### A table of Young's modulus, Grüneisen parameter and heat capacity at 300 K for crystals of three elements

For 7 crystals of three elements we calculated the Young's modulus, Grüneisen parameter and heat capacity at 300 K with PET-OMAD-S, using UPET, and the results are collected in the table below.

| crystal | structure | Young's modulus (GPa) | Grüneisen parameter at 300 K | isobaric heat capacity at 300 K (J/(K·mol of atoms)) |
|---|---|---|---|---|
| SnPbTe2 | R-3m | 55.7 | 3.02 | 26.8 |
| La2PS | P4/mmm | 70.3 | 2.13 | 24.3 |
| Li2CuSn | F-43m | 76.2 | 1.55 | 23.0 |
| Al2AsP | R-3m | 112.2 | 1.52 | 23.4 |
| PbAs2O6 | P-31m | 141.4 | 1.08 | 18.4 |
| Al4Ni3Os | Im-3m | 221.5 | 1.88 | 22.6 |
| Mo3PC2 | R32 | 418.4 | 1.49 | 19.3 |

The highest Young's modulus in the table belongs to Mo3PC2, at 418.4 GPa, while SnPbTe2 has the lowest, at 55.7 GPa. The Young's modulus and the heat capacity at 300 K broadly move in opposite directions: a higher Young's modulus usually comes with a lower heat capacity at 300 K. A counterexample is Al2AsP, whose Young's modulus (112.2 GPa) is higher than that of Li2CuSn (76.2 GPa) but whose heat capacity at 300 K (23.4 J/(K·mol of atoms)) is higher than the value for Li2CuSn (23.0 J/(K·mol of atoms)).